Density and mean nearest-neighbour distance of crystals with the rock-salt structure

The table below lists the density and mean nearest-neighbour distance of 16 crystals with the rock-salt structure, calculated with r2SCAN in the unnamed code. The mean atomic mass was not a result of the calculations. It follows from the formula.

```
crystal,density (g/cm³),mean nearest-neighbour distance (Å),mean atomic mass (u)
LaBi,7.82,3.3304,173.9
PbSe,8.06,3.0890,143.1
NdTe,6.78,3.2164,135.9
LaTe,6.46,3.2472,133.3
YbS,7.94,2.7788,102.6
GaSb,6.72,2.8710,95.7
LaP,5.04,3.0357,84.9
AlSb,5.26,2.8641,74.4
ZnSe,6.38,2.6581,72.2
CsH,3.43,3.1898,67.0
CdO,8.18,2.3530,64.2
YP,4.34,2.8415,59.9
AlSe,4.38,2.7188,53.0
GeC,6.86,2.1717,42.3
CrN,5.99,2.0917,33.0
TiN,5.42,2.1163,30.9
```

The mean nearest-neighbour distance was largest for LaBi (3.3304 Å) and smallest for CrN (2.0917 Å). Crystals with a higher mean atomic mass mostly had a larger mean nearest-neighbour distance as well, though not in every case. YbS and CsH went against the tendency. The mean atomic mass was higher for YbS (102.6 u) than for CsH (67.0 u), while the mean nearest-neighbour distance of YbS (2.7788 Å) was smaller than that of CsH (3.1898 Å).